Calculations with PW91 in Quantum ESPRESSO gave the density of states near the Fermi level and Fermi velocity of 6 crystals that contain tantalum, which are collected in the table. The crystal structures had been relaxed beforehand with a different method, r2SCAN. The mean atomic mass requires no calculation of the kind described here. It is fixed by the formula.

| crystal | DOS within 0.2 eV of the Fermi level (states/eV per atom) | mean atomic mass (u) | mean Fermi velocity (×10⁵ m/s) |
|---|---|---|---|
| Ta2SiGe (Immm) | 0.5 | 115.65 | 6.744 |
| Ta2AlGe (Immm) | 0.5 | 115.38 | 5.310 |
| TiTaRu2 (P4/mmm) | 0.8 | 107.74 | 2.951 |
| TaSi (Cmmm) | 0.4 | 104.52 | 8.278 |
| ZrTaGe2 (P4/mmm) | 0.5 | 104.36 | 4.486 |
| ZrTaC2 (P4/mmm) | 0.3 | 74.05 | 7.451 |

In general, the density of states near the Fermi level is lower where the Fermi velocity is higher. Compared with ZrTaC2, TaSi has a higher Fermi velocity, 8.278 ×10⁵ m/s against 7.451 ×10⁵ m/s. Its density of states near the Fermi level, however, is higher: 0.4 states/eV per atom against 0.3 states/eV per atom. The highest density of states near the Fermi level in the table is that of TiTaRu2, at 0.8 states/eV per atom, and the lowest is that of ZrTaC2, at 0.3 states/eV per atom.